# Calculated c-axis lattice thermal conductivity at 300 K, Young's modulus, mean nearest-neighbour distance and density of crystals that contain beryllium

The following table covers 9 crystals that contain beryllium. The c-axis lattice thermal conductivity at 300 K, Young's modulus, mean nearest-neighbour distance and density given there were calculated in VASP 6.6.1 with PBEsol.

```
crystal,c-axis lattice thermal conductivity at 300 K (W/(m K)),Young's modulus (GPa),mean nearest-neighbour distance (Å),density (g/cm³)
CaBe2As2 (P-3m1),15.25,120,2.44,3.99
LiBeAs (P4/nmm),5.08,91,2.42,3.55
MgBeSe2 (P3m1),12.20,61,2.31,3.72
Be2TeSe (P-4m2),46.36,113,2.30,4.79
ZnBeSe2 (P-4m2),19.48,97,2.30,4.93
MgBeCdS3 (P3m1),3.51,53,2.29,3.29
Zn2BeS3 (R3m),19.88,103,2.20,3.72
Be2SeS (I-42d),60.99,146,2.13,3.46
BeO (P4_2/mnm),305.71,319,1.62,2.90
```

There is a general tendency for the c-axis lattice thermal conductivity at 300 K to be higher where the Young's modulus is higher. For CaBe2As2 and Zn2BeS3 the tendency is reversed. The Young's modulus is 120 GPa for CaBe2As2 and 103 GPa for Zn2BeS3, while the c-axis lattice thermal conductivity at 300 K is 15.25 W/(m K) and 19.88 W/(m K), so that the c-axis lattice thermal conductivity at 300 K of CaBe2As2 is lower despite its higher Young's modulus. The Young's modulus is highest for BeO and lowest for MgBeCdS3, at 319 GPa and 53 GPa.